Maximum shift of a host atom and outward shift of the neighbours across point defects in crystals that contain fluorine

The table below lists the maximum shift of a host atom and outward shift of the neighbours of 13 point defects in crystals that contain fluorine, all calculated with PBEsol in VASP.

```
crystal    crystal structure                                      defect  max. shift of a host atom (Å)  mean outward shift of neighbours (Å)
Mg3ZnF8                 Cmmm   F vacancy (site 3 of 3), cell of 23 atoms                          0.035                                   0.0
AgAuF4                I4/mcm         Ag-on-Au antisite, cell of 24 atoms                          0.036                                   0.0
Sc3C2F                 P-3m1  Sc vacancy (6-fold site), cell of 23 atoms                          0.088                                   0.1
Cs2CuF6                Fm-3m                Cs vacancy, cell of 35 atoms                          0.102                                   0.1
RhF3                    R-3c                Rh vacancy, cell of 31 atoms                          0.127                                   0.1
PbF2                    Pnma   F vacancy (4-fold site), cell of 23 atoms                          0.148                                  -0.1
CaF2                fluorite                Ca vacancy, cell of 23 atoms                          0.150                                   0.1
CaHfO2F2                 R3m                Ca vacancy, cell of 23 atoms                          0.151                                   0.1
SrF2                fluorite                Sr vacancy, cell of 23 atoms                          0.170                                   0.2
Mg3CdH5F3               Amm2   H vacancy (site 2 of 2), cell of 23 atoms                          0.172                                   0.0
LaAgF4                  R-3m                Ag vacancy, cell of 23 atoms                          0.433                                   0.3
AgHF2                   R-3m                 F vacancy, cell of 31 atoms                          0.569                                  -0.2
YTeF                    R-3m                 F vacancy, cell of 23 atoms                          0.648                                  -0.3
```

In this set, the F vacancy in YTeF has the largest maximum shift of a host atom, 0.648 Å, and the F vacancy in Mg3ZnF8 the smallest, 0.035 Å. For these crystals, knowing the outward shift of the neighbours doesn't tell you much about the maximum shift of a host atom.